# Formation energy, mean nearest-neighbour distance and density of selected crystals that contain cadmium

The table lists the formation energy, mean nearest-neighbour distance and density of 12 crystals that contain cadmium, calculated at the PBEsol level with GPAW. The mean atomic mass is not a computed quantity but follows directly from the chemical formula.

```
crystal       structure  formation energy (eV/atom)  mean nearest-neighbour distance (Å)  density (g/cm³)  mean atomic mass (u)
LuCd2Pt          P4/mmm                       −0.48                                 2.87             12.6                   149
La2CdGeO6        P4/mmm                       −2.22                                 2.10              7.1                    56
Cd4TeS3           Pm-3m                       −0.40                                 2.78              6.5                    84
CdGeSe3             R3c                       −0.20                                 2.49              6.0                    84
Cd6AsP3            R-3m                        0.14                                 2.65              5.9                    84
Cd3AuP6             P-1                        0.03                                 2.35              5.9                    72
Ca2MgCd3Sb4          Cm                       −0.53                                 2.91              5.6                    93
Na2CdSnSe4         C2/m                       −0.70                                 2.78              5.2                    74
Zn6Cd2TeSeS6         Pm                       −0.67                                 2.37              4.8                    64
Cs2CdS2O6          R-3m                       −1.58                                 1.90              4.7                    49
CdFeC2O6            R-3                       −1.30                                 1.47              4.6                    29
Rb2CdI2Cl2       I4/mmm                       −1.49                                 2.94              4.1                    87
```

The largest mean nearest-neighbour distance in the table, 2.94 Å, belongs to Rb2CdI2Cl2, and the smallest, 1.47 Å, to CdFeC2O6. The mean nearest-neighbour distance generally follows the mean atomic mass, being larger in crystals whose mean atomic mass is higher. One departure from the trend concerns LuCd2Pt and Rb2CdI2Cl2: the mean atomic mass of LuCd2Pt is higher (149 u versus 87 u), yet its mean nearest-neighbour distance (2.87 Å) is smaller than that of Rb2CdI2Cl2 (2.94 Å).